PBEsol calculations with SIESTA were performed for 13 films with (100) faces that contain silicon, and the resulting density of states near the Fermi level and work function are given in the table. Prior to these calculations, all structures were relaxed with PBE.

```
crystal,crystal structure,film,DOS within 0.2 eV of the Fermi level (states/eV per atom),work function (eV)
HfNi2Si2(100),I4/mmm,3.8 Å,0.573,4.337
Ta4Mo2SiC5(100),–,"10 Å, Mo at the surface",0.373,4.338
LaRhSi3(100),I4mm,4.3 Å,0.682,3.949
NbSi2(100),I4/mmm,8.2 Å,0.534,4.263
WMoSi4(100),Cmmm,4.6 Å,0.702,4.276
Pt2SiGe(100),Pmma,9.9 Å,0.184,4.817
LuRu2Si2(100),I4/mmm,4.2 Å,1.020,4.273
PdSi(100),Pnma,5.6 Å,0.474,4.892
LaCu2Si2(100),I4/mmm,4.2 Å,0.413,3.595
NbReSi4(100),C2/m,4.0 Å,0.993,4.491
HfSi(100),Pnma,6.9 Å,0.453,2.574
TaNiSi2(100),Pmn2_1,8.2 Å,0.428,4.375
PdPtSiGe(100),Pmn2_1,3.6 Å,0.607,4.787
```

The upper end of the density of states near the Fermi level range is occupied by LuRu2Si2(100) (1.020 states/eV per atom) and the lower end by Pt2SiGe(100) (0.184 states/eV per atom). The work functions are not ordered in any evident manner by the densities of states near the Fermi level.